This table holds calculated band gap and electronic permittivity for 6 crystals that contain oxygen. The method is PBE+D3, and the program is Quantum ESPRESSO. All structures were first relaxed with PBE. The calculations here then started from them. Unlike the other columns, the mean atomic mass is taken from the formula alone.

| crystal | structure | mean atomic mass (u) | band gap (eV) | electronic relative permittivity |
|---|---|---|---|---|
| MgO | rock salt | 20.2 | 4.53 | 3.231 |
| ZnO | rock salt | 40.7 | 0.75 | 5.520 |
| SnO2 | I4_1/amd | 50.2 | 1.29 | 4.316 |
| MgZnO2 | P4/mmm | 30.4 | 1.48 | 4.336 |
| SiO2 | I4_1/amd | 20.0 | 5.83 | 3.264 |
| La2O3 | P6/mmm | 65.2 | 1.61 | 3.664 |

The band gap ranges from 0.75 eV for ZnO up to 5.83 eV for SiO2. Crystals with a larger band gap mostly have a lower electronic permittivity. MgZnO2 and SnO2 go against this. MgZnO2 has the larger band gap, 1.48 eV to 1.29 eV, while its electronic permittivity of 4.336 is higher than the 4.316 of SnO2.